This table brings together 8 crystals that contain barium and their band gaps. The numbers come from r2SCAN calculations run in the unnamed plane-wave code. The mean atomic mass is included for reference and follows from the formula alone.

```
crystal             mean atomic mass (u)  band gap (eV)
BaMgPF (P4/nmm)                    52.90            2.1
BaC2 (C2/c)                        53.78            2.3
BaB (rock salt)                    74.07            0.0
BaHfS3 (Pnma)                      82.40            1.6
BaTe (CsCl type)                  132.47            1.2
BaRe (CsCl type)                  161.77            0.0
BaHg (CsCl type)                  168.96            0.0
BaOs3 (Cu3Au type)                177.00            0.0
```

A higher mean atomic mass mostly goes with a smaller band gap in this table, although the trend is not strict. BaTe goes against this: its mean atomic mass is higher than that of BaB (132.47 u against 74.07 u), yet its band gap is larger (1.2 eV against 0.0 eV).